**Crystals of four elements: maximum zone-centre phonon frequency without LO shift and longitudinal speed of sound**

The maximum zone-centre phonon frequency without LO shift and longitudinal speed of sound listed here for 10 crystals of four elements are calculated values (PBEsol, Quantum ESPRESSO). Whether each of these crystals can actually be made is not settled by such calculations, and some are purely hypothetical.

```
crystal,"max. phonon at Γ, no LO shift (cm⁻¹)",longitudinal speed of sound (km/s)
Ba2AuClO2 (R-3m),592.15,3.3
KBa2BrO6 (Fm-3m),676.21,5.1
ZnAlAsS (R3m),407.29,5.6
HfTiN2O (I4mm),809.21,6.3
Ba2TiMnO6 (Fm-3m),704.38,7.2
YSc2InN4 (Cmmm),622.81,7.7
ScAl2InO6 (R3),677.98,7.9
ScAl2GaN4 (I-4),676.94,8.4
AlGaB2N4 (Amm2),938.34,10.7
AlB2PN2 (I-4m2),936.44,11.7
```

No crystal in the table exceeds AlGaB2N4 in maximum zone-centre phonon frequency without LO shift (938.34 cm⁻¹), and none falls below ZnAlAsS (407.29 cm⁻¹). Crystals with a higher longitudinal speed of sound tend to have a higher maximum zone-centre phonon frequency without LO shift. An exception: ScAl2GaN4 has a higher longitudinal speed of sound than HfTiN2O (8.4 km/s against 6.3 km/s), yet its maximum zone-centre phonon frequency without LO shift is lower (676.94 cm⁻¹ against 809.21 cm⁻¹). The 5 crystals that contain nitrogen have a mean maximum zone-centre phonon frequency without LO shift of 796.75 cm⁻¹, the others one of 611.60 cm⁻¹.